This table collects the calculated distance to the site's neighbours, density of states near the Fermi level and change in volume per atom of 7 point defects in crystals that contain tantalum. VASP 6.6.1 serves for all calculations, which use LAK.

```
crystal       crystal structure                                                                defect  mean distance to neighbours (Å)  DOS within 0.4 eV of the Fermi level (states/eV per atom)  change in volume (%)
Ba2LaTaCu2O8             P4/mmm                                            In-doped, cell of 28 atoms                             2.10                                                        0.1                   3.1
ZrTa2Nb3N6                 Amm2                                                               16.7% O                             2.31                                                        0.2                   0.9
TaAl3                    I4/mmm                                            Hf-doped, cell of 36 atoms                             2.85                                                        0.2                   0.9
ZrTaNb2N4                  P3m1  Bi-doped, −2.4% biaxial strain in the (0001) plane, cell of 32 atoms                             2.40                                                        0.3                   1.5
TaGe2                    P6_222                                                              16.7% Zn                             2.81                                                        0.3                  -0.1
TaB2                     P6/mmm                                             W-doped, cell of 24 atoms                             2.44                                                        0.3                  -0.6
TaNbSi2                    Pmm2                                                                25% As                             2.94                                                        0.5                   3.2
```

A larger distance to the site's neighbours mostly goes with a higher density of states near the Fermi level in this set. Hf-doped TaAl3 and Bi-doped ZrTaNb2N4 illustrate a departure: the distance to the site's neighbours is 2.85 Å for Hf-doped TaAl3 and 2.40 Å for Bi-doped ZrTaNb2N4, but the density of states near the Fermi level of Hf-doped TaAl3 (0.2 states/eV per atom) is lower than that of Bi-doped ZrTaNb2N4 (0.3 states/eV per atom). Of all entries, TaNbSi2 with 25% As shows the largest distance to the site's neighbours, at 2.94 Å, while In-doped Ba2LaTaCu2O8 shows the smallest distance to the site's neighbours, at 2.10 Å.